# Table of distance to the site's neighbours, maximum atomic spin moment, change in volume per atom and gap between filled and empty levels for point defects in crystals that contain nitrogen

This table gives the distance to the site's neighbours, maximum atomic spin moment, change in volume per atom and gap between filled and empty levels for 6 point defects in crystals that contain nitrogen. The values come from calculations with r2SCAN, done in VASP.

```json
[
  {"crystal": "Zr3N4", "crystal structure": "Fd-3m", "defect": "16.7% Al", "mean distance to neighbours (Å)": 1.99, "max. spin moment of an atom (μB)": 0.117, "change in volume (%)": -3.91, "gap between filled and empty levels (eV)": 0.00},
  {"crystal": "Ge3Sn3N8", "crystal structure": "C2", "defect": "Al-doped, cell of 28 atoms", "mean distance to neighbours (Å)": 1.87, "max. spin moment of an atom (μB)": 0.211, "change in volume (%)": 0.32, "gap between filled and empty levels (eV)": 0.00},
  {"crystal": "Sc2InN3", "crystal structure": "C2/m", "defect": "8.33% C", "mean distance to neighbours (Å)": 2.31, "max. spin moment of an atom (μB)": 0.267, "change in volume (%)": 0.97, "gap between filled and empty levels (eV)": 0.00},
  {"crystal": "NaNO2", "crystal structure": "Imm2", "defect": "12.5% C", "mean distance to neighbours (Å)": 1.24, "max. spin moment of an atom (μB)": 0.297, "change in volume (%)": 0.48, "gap between filled and empty levels (eV)": 1.59},
  {"crystal": "ScAl2N3", "crystal structure": "Cm", "defect": "8.33% C", "mean distance to neighbours (Å)": 2.04, "max. spin moment of an atom (μB)": 0.323, "change in volume (%)": 1.33, "gap between filled and empty levels (eV)": 0.80},
  {"crystal": "SiGeN2O", "crystal structure": "P2_1", "defect": "16.7% As", "mean distance to neighbours (Å)": 2.32, "max. spin moment of an atom (μB)": 0.396, "change in volume (%)": 2.95, "gap between filled and empty levels (eV)": 1.42}
]
```

As a tendency, the gap between filled and empty levels is larger in crystals whose maximum atomic spin moment is larger. This does not hold for every pair. Compare ScAl2N3 with 8.33% C with NaNO2 with 12.5% C. The maximum atomic spin moment is larger for ScAl2N3 with 8.33% C (0.323 μB) than for NaNO2 with 12.5% C (0.297 μB). Still, the gap between filled and empty levels of ScAl2N3 with 8.33% C is smaller, at 0.80 eV against 1.59 eV.